Here we give calculated distance to the site's neighbours and change in volume per atom for 15 point defects in crystals that contain molybdenum. All values come from LDA runs in VASP.

| crystal | crystal structure | defect | mean distance to neighbours (Å) | change in volume (%) |
|---|---|---|---|---|
| Nb5MoN6 | P-6m2 | 20% Bi | 2.7806 | 13.00 |
| CrWMo2N4 | P-3m1 | In-doped, cell of 32 atoms | 2.1980 | 2.92 |
| WMo3N4 | P-3m1 | 25% O | 2.2622 | 1.37 |
| NbMoN2 | Pmm2 | 25% C | 2.1848 | 0.96 |
| Al5AgWMo | P4/mmm | In-doped, cell of 32 atoms | 2.7832 | 0.73 |
| WMoS4 | P-3m1 | 12.5% Cl | 2.5440 | 0.70 |
| KMo3S3 | P6_3/m | 16.7% W | 2.5987 | 0.30 |
| TiMoN2 | P-6m2 | O-doped, cell of 36 atoms | 2.1501 | 0.07 |
| TaMoC2 | P-6m2 | Nb-doped, cell of 36 atoms | 2.2519 | -0.01 |
| Re3MoO12 | Cmmm | 8.33% H | 1.8753 | -0.17 |
| W2MoSi6 | C222 | V-doped, cell of 36 atoms | 2.5636 | -0.53 |
| TaMo4 | I4/m | Ti-doped, cell of 25 atoms | 2.7238 | -0.59 |
| Cu2RhMo | P-6m2 | 11.1% Mn | 2.6024 | -0.93 |
| HfMoCO | P3m1 | 25% Nb | 2.2669 | -1.02 |
| NbMo3S8 | Pmm2 | 12.5% P | 2.4024 | -1.18 |

Within this set, distance to the site's neighbours and change in volume per atom appear unrelated. The largest distance to the site's neighbours in the table belongs to In-doped Al5AgWMo (2.7832 Å), the smallest to Re3MoO12 with 8.33% H (1.8753 Å). For Nb5MoN6 with 20% Bi and In-doped Al5AgWMo, the distance to the site's neighbours barely differs (2.7806 Å, 2.7832 Å), while the change in volume per atom does (13.00 %, 0.73 %).